Here we look at 15 point defects in crystals that contain tellurium. For each one the table gives outward shift of the neighbours, defect formation energy and maximum shift of a host atom, calculated with PET-OMAD-S using UPET 0.3.1.

```json
[
  {"crystal": "TiBeTeC", "crystal structure": "R3m", "defect": "Be vacancy, cell of 27 atoms", "mean outward shift of neighbours (Å)": 0.33, "defect formation energy (eV)": 0.3, "max. shift of a host atom (Å)": 2.222},
  {"crystal": "AgAuTe4", "crystal structure": "P2/c", "defect": "Ag-on-Au antisite, cell of 24 atoms", "mean outward shift of neighbours (Å)": 0.05, "defect formation energy (eV)": 0.3, "max. shift of a host atom (Å)": 0.048},
  {"crystal": "PtBiTe", "crystal structure": "P2_13", "defect": "Te-on-Bi antisite, cell of 24 atoms", "mean outward shift of neighbours (Å)": -0.04, "defect formation energy (eV)": 0.3, "max. shift of a host atom (Å)": 0.051},
  {"crystal": "BiSbTe3", "crystal structure": "–", "defect": "Bi-on-Te antisite (next to 2 Bi and 1 Sb), sheet, cell of 20 atoms", "mean outward shift of neighbours (Å)": -0.08, "defect formation energy (eV)": 0.7, "max. shift of a host atom (Å)": 0.097},
  {"crystal": "HfTeSe", "crystal structure": "–", "defect": "Te-on-Se antisite, sheet, cell of 48 atoms", "mean outward shift of neighbours (Å)": 0.03, "defect formation energy (eV)": 0.7, "max. shift of a host atom (Å)": 0.042},
  {"crystal": "HgZnTe2", "crystal structure": "P-4m2", "defect": "Zn vacancy, cell of 31 atoms", "mean outward shift of neighbours (Å)": -0.25, "defect formation energy (eV)": 1.7, "max. shift of a host atom (Å)": 0.263},
  {"crystal": "Cd2HgTe3", "crystal structure": "I-4m2", "defect": "Te vacancy (next to 2 Cd and 2 Hg), cell of 29 atoms", "mean outward shift of neighbours (Å)": -0.14, "defect formation energy (eV)": 1.8, "max. shift of a host atom (Å)": 0.955},
  {"crystal": "ScBiTe2Se", "crystal structure": "–", "defect": "Te vacancy (next to 1 Bi and 2 Sc), sheet, cell of 19 atoms", "mean outward shift of neighbours (Å)": -0.01, "defect formation energy (eV)": 2.0, "max. shift of a host atom (Å)": 0.374},
  {"crystal": "Cd3Te2Se", "crystal structure": "C2", "defect": "Se vacancy, cell of 23 atoms", "mean outward shift of neighbours (Å)": 0.04, "defect formation energy (eV)": 2.0, "max. shift of a host atom (Å)": 1.202},
  {"crystal": "WTe2", "crystal structure": "–", "defect": "Te vacancy (site 1 of 2), sheet, cell of 35 atoms", "mean outward shift of neighbours (Å)": 0.10, "defect formation energy (eV)": 2.1, "max. shift of a host atom (Å)": 0.115},
  {"crystal": "NiTe", "crystal structure": "NiAs type", "defect": "Te-on-Ni antisite, +0.5% biaxial strain in the (0001) plane, cell of 32 atoms", "mean outward shift of neighbours (Å)": 0.21, "defect formation energy (eV)": 2.5, "max. shift of a host atom (Å)": 0.256},
  {"crystal": "HfSnTe2S2", "crystal structure": "Imma", "defect": "Sn-on-Hf antisite, cell of 24 atoms", "mean outward shift of neighbours (Å)": 0.08, "defect formation energy (eV)": 2.7, "max. shift of a host atom (Å)": 0.084},
  {"crystal": "Zn6TeSeS4", "crystal structure": "P3m1", "defect": "Zn vacancy (site 3 of 6), cell of 35 atoms", "mean outward shift of neighbours (Å)": -0.16, "defect formation energy (eV)": 3.0, "max. shift of a host atom (Å)": 0.187},
  {"crystal": "MgZnCdTe3", "crystal structure": "P3m1", "defect": "Cd-on-Te antisite (next to 3 Mg and 1 Zn), cell of 24 atoms", "mean outward shift of neighbours (Å)": 0.13, "defect formation energy (eV)": 3.5, "max. shift of a host atom (Å)": 0.224},
  {"crystal": "Hf6Ta2TeSe14S", "crystal structure": "–", "defect": "Hf vacancy (site 3 of 4), sheet, cell of 23 atoms", "mean outward shift of neighbours (Å)": -0.09, "defect formation energy (eV)": 5.0, "max. shift of a host atom (Å)": 0.370}
]
```

For the maximum shift of a host atom, the two ends of the range are the Be vacancy in TiBeTeC and the Te-on-Se antisite in HfTeSe. The Be vacancy in TiBeTeC sits at the top with 2.222 Å, and the Te-on-Se antisite in HfTeSe sits at the bottom with 0.042 Å. The maximum shift of a host atom and the defect formation energy show no clear relation in this table. A useful pair is the Te vacancy in ScBiTe2Se and the Hf vacancy in Hf6Ta2TeSe14S. Their maximum shift of a host atom is almost equal (0.374 Å and 0.370 Å), but the defect formation energy is 2.0 eV for the Te vacancy in ScBiTe2Se and 5.0 eV for the Hf vacancy in Hf6Ta2TeSe14S. All defects here carry no charge, and their energies refer to atoms exchanged with the pure elements.